Density of states near the Fermi level, work function, mean nearest-neighbour distance and surface energy of films with (11-20) faces

For each of 7 films with (11-20) faces, we calculated the density of states near the Fermi level, work function, mean nearest-neighbour distance and surface energy with PBEsol, using SIESTA.

```
crystal	crystal structure	film	DOS within 0.2 eV of the Fermi level (states/eV per atom)	work function (eV)	mean nearest-neighbour distance (Å)	surface energy (J/m²)
ZnCu(11-20)	R-3m	5.2 Å	0.333	4.1	2.487	1.9
PtSn(11-20)	NiAs type	8.2 Å	0.591	4.5	2.689	1.4
PtTeSe(11-20)	P3m1	9.8 Å	0.322	4.8	2.528	1.0
NiTeSe(11-20)	P3m1	7.5 Å	0.684	4.8	2.380	0.9
In2Te3(11-20)	R-3m	8.6 Å	0.198	4.9	2.843	0.4
Sb(11-20)	R-3m	4.3 Å	0.252	4.2	2.889	0.4
Bi(11-20)	R-3m	4.6 Å	0.298	3.9	3.058	0.3
```

Sorting the table by mean nearest-neighbour distance shows the density of states near the Fermi level mostly decreasing as the mean nearest-neighbour distance increases. Compare Bi(11-20) and In2Te3(11-20). The mean nearest-neighbour distance of Bi(11-20) (3.058 Å) is larger than that of In2Te3(11-20) (2.843 Å), but the density of states near the Fermi level of Bi(11-20) (0.298 states/eV per atom) is higher than that of In2Te3(11-20) (0.198 states/eV per atom). The mean nearest-neighbour distance ranges from 2.380 Å for NiTeSe(11-20) to 3.058 Å for Bi(11-20).